**Volume per atom and density of crystals of two elements from calculation**

The following table gives the volume per atom and density for 15 crystals of two elements. These values come from PBE+D3(BJ) calculations carried out in VASP. The column of mean atomic mass is determined by the formula, not by the calculations.

```
crystal               mean atomic mass (u)  volume per atom (Å³)  density (g/cm³)
CsRe3 (Fm-3m)                          173                 17.53             16.4
PtTe2 (CdI2 type)                      150                 24.12             10.3
In2Au (antifluorite)                   142                 23.96              9.9
NbTe (WC type)                         110                 20.85              8.8
Ni3Si (Cu3Au type)                      51                 10.40              8.2
TmS (rock salt)                        100                 20.72              8.1
SnSe (rock salt)                        99                 26.70              6.1
CuO (Cccm)                              40                 10.90              6.1
TlCl (rock salt)                       120                 33.69              5.9
ZrP (P6_3/mmc)                          61                 18.08              5.6
VSi2 (P6_222)                           36                 12.25              4.8
HSe (P3_121)                            40                 14.13              4.7
HCl4 (Pm-3m)                            29                 16.88              2.8
Li2S (antifluorite)                     15                 14.36              1.8
MgH2 (fluorite)                          9                  8.51              1.7
```

Values of the volume per atom lie between 8.51 Å³, for MgH2, and 33.69 Å³, for TlCl. Where the mean atomic mass is higher, the volume per atom is usually larger too. The trend does not hold for CsRe3 and SnSe. Although the mean atomic mass of CsRe3 is higher (173 u compared with 99 u), its volume per atom is smaller, at 17.53 Å³ against 26.70 Å³. The comparison of Ni3Si with HCl4 gives another counterexample. Of the two, Ni3Si has the higher mean atomic mass, 51 u against 29 u. Its volume per atom, however, is smaller than that of HCl4, 10.40 Å³ against 16.88 Å³. Separating the 3 crystals that contain hydrogen from the rest gives a mean volume per atom of 13.17 Å³ for this group and 19.46 Å³ for the remainder.